The table below collects the density of states near the Fermi level and volume per atom of 10 crystals that contain nickel, all of which were calculated at the PBEsol level with VASP 6.6.1. Calculations such as these say nothing about whether all of the crystals can be made, and some remain purely hypothetical.

| crystal | structure | DOS within 0.2 eV of the Fermi level (states/eV per atom) | volume per atom (Å³) |
|---|---|---|---|
| Ni7Pd | C2/m | 1.632 | 10.967 |
| Fe2Ni3Pt3 | P4mm | 0.919 | 12.572 |
| FeNi2Si | Heusler | 0.848 | 10.836 |
| Ni6SbSe2 | I4mm | 0.814 | 13.654 |
| Sr2MnNiO6 | P4/mmm | 0.775 | 10.775 |
| NaNiO2 | P6_3/mmc | 0.563 | 11.624 |
| CoNiPbS4 | Cm | 0.562 | 18.682 |
| AlTlNi6N2 | P4/mmm | 0.553 | 10.893 |
| LaNiSi2 | Cmcm | 0.433 | 17.502 |
| Ta3NiC4 | Immm | 0.399 | 10.168 |

Across the table, the density of states near the Fermi level and the volume per atom appear largely unrelated. The highest density of states near the Fermi level in the set belongs to Ni7Pd (1.632 states/eV per atom), and the lowest to Ta3NiC4 (0.399 states/eV per atom).